Calculated maximum atomic spin moment and work function of films that contain nickel

Listed are 17 films that contain nickel together with their maximum atomic spin moment and work function. The values were calculated in the unnamed code with PBE.

| crystal | crystal structure | film | max. spin moment of an atom (μB) | work function (eV) |
|---|---|---|---|---|
| Al5CoNi4(110) | P4/m | 13.7 Å | 0.24 | 4.258 |
| Co2Ni3Cu2(11-20) | R3m | 5.0 Å | 1.94 | 4.439 |
| Al3CoNiPt(110) | C2/m | 9.7 Å | 0.00 | 4.526 |
| CrNiTe2(11-20) | – | 8 Å, Te at the surface | 3.03 | 4.576 |
| Fe3Ni4(001) | C2/m | 11.6 Å | 2.68 | 4.582 |
| Cr2NiTe4(001) | C2/m | 17.9 Å | 3.08 | 4.607 |
| FeNi(010) | Cmmm | 10.8 Å | 2.94 | 4.609 |
| Fe3Ni2(001) | C2/m | 11.0 Å | 2.74 | 4.611 |
| Ni2Cu3(10-11) | R-3m | 8.7 Å | 0.57 | 4.625 |
| Mn2Fe3Ni5(101) | – | 10 Å, Mn at the surface | 3.43 | 4.701 |
| Ni3Ir(11-20) | R-3m | 5.2 Å | 0.77 | 4.772 |
| Al2CoNi(110) | – | 10 Å, Al at the surface | 0.40 | 4.782 |
| Fe2NiRu(110) | P4/mmm | 6.3 Å | 2.99 | 4.853 |
| Fe3CoNi2(110) | Pmmm | 8.2 Å | 2.83 | 4.862 |
| Ni2CuPt(100) | – | 9 Å, Cu at the surface | 0.72 | 4.870 |
| NiPd(10-11) | R-3m | 9.3 Å | 0.87 | 4.917 |
| NiPd5(10-10) | P-3m1 | 4.8 Å | 0.96 | 5.076 |

With 5.076 eV, NiPd5(10-10) shows the largest work function of the set, while Al5CoNi4(110), with 4.258 eV, shows the smallest. No consistent relation between the maximum atomic spin moment and the work function can be seen in these data. Separating the 3 crystals that contain aluminium from the others gives mean work function values of 4.522 eV and 4.721 eV respectively.